The following 17 point defects in crystals that contain nickel were calculated with PBEsol, using VASP. For each crystal the table shows the change in volume per atom, distance to the site's neighbours and density of states near the Fermi level.

```
crystal,crystal structure,defect,change in volume (%),mean distance to neighbours (Å),DOS within 0.4 eV of the Fermi level (states/eV per atom)
Hf6NiSb2,P-62m,16.7% Bi,0.6,2.985,0.624
NbAl2Ni,I-4m2,20% Ta,0.0,2.722,0.790
NiPd2PtSi4,P4mm,"6.25% Sb, −2.4% biaxial strain in the (001) plane",1.9,2.676,0.314
NiPdSiGe,Pmm2,25% Cu,1.3,2.643,0.352
NiPd,R-3m,12.5% Co,0.0,2.617,1.426
Ni3PtSiGe,P3m1,25% Pd,-0.6,2.526,0.487
CoNiCu,P3m1,11.1% Mn,0.3,2.491,1.064
MnFeNi6,Fm-3m,"Zn-doped, cell of 32 atoms",0.0,2.485,0.903
Ni3IrSi2Ge2,Pm,12.5% As,0.7,2.456,0.312
MnAl4Ni3,P4/mmm,6.25% Ge,0.1,2.456,0.467
NiS,NiAs type,8.33% Cu,1.0,2.438,0.688
Co3NiSi4,P4/mmm,16.7% Fe,0.2,2.401,0.640
YNi2Si2,I4/mmm,25% Cu,1.1,2.333,0.495
CoNiB2,Amm2,16.7% Au,4.6,2.292,0.417
HfNi2Si2,I4/mmm,"Co-doped, cell of 25 atoms",-0.1,2.230,0.557
TlNi2S2,I4/mmm,"Fe-doped, cell of 25 atoms",0.2,2.190,0.883
NiSe2,Pa-3,"B-doped, cell of 24 atoms",-2.8,2.167,0.565
```

Looking at the distance to the site's neighbours column, the largest value is 2.985 Å for Hf6NiSb2 with 16.7% Bi and the smallest is 2.167 Å for B-doped NiSe2. In this table there is no clear relation between the change in volume per atom and the distance to the site's neighbours. If we separate out the 3 crystals that contain palladium, their mean distance to the site's neighbours comes to 2.645 Å, against 2.441 Å for the rest.